Below are the change in volume per atom and substitution energy of 9 point defects in crystals that contain zinc. All values come from PBEsol calculations run in the unnamed code.

| crystal | crystal structure | defect | change in volume (%) | substitution energy (eV) |
|---|---|---|---|---|
| Zn5TeSe2S2 | Imm2 | Sb-doped, cell of 30 atoms | 1.53 | 2.56 |
| Ba3ZnN2O | P4/mmm | As-doped, cell of 28 atoms | 4.74 | 0.06 |
| ZnTe | wurtzite | Ta-doped, cell of 36 atoms | 1.41 | 3.66 |
| ZnCuAgSnSe4 | I-4 | Bi-doped, cell of 32 atoms | 1.08 | 0.86 |
| MgZn6Te2Se5 | R3m | Au-doped, cell of 42 atoms | 0.14 | 1.27 |
| SrZn2Sb2 | P-3m1 | Ge-doped, cell of 30 atoms | −1.68 | 0.57 |
| ZnSe | wurtzite | Ag-doped, cell of 36 atoms | 0.62 | 1.90 |
| La2Zn17 | R-3m | Ca-doped, cell of 38 atoms | −0.49 | 0.87 |
| ZnS | R3m | Te-doped, cell of 30 atoms | 2.64 | 1.28 |

Among these crystals, Ta-doped ZnTe has the highest substitution energy (3.66 eV) and As-doped Ba3ZnN2O the lowest (0.06 eV). In this table, change in volume per atom and substitution energy show no clear relation to each other. For the rest of the table the mean substitution energy is 0.92 eV, whereas the 3 crystals that contain tellurium average 2.50 eV.

In these results, defects are neutral and energies refer to atoms exchanged with the pure elements.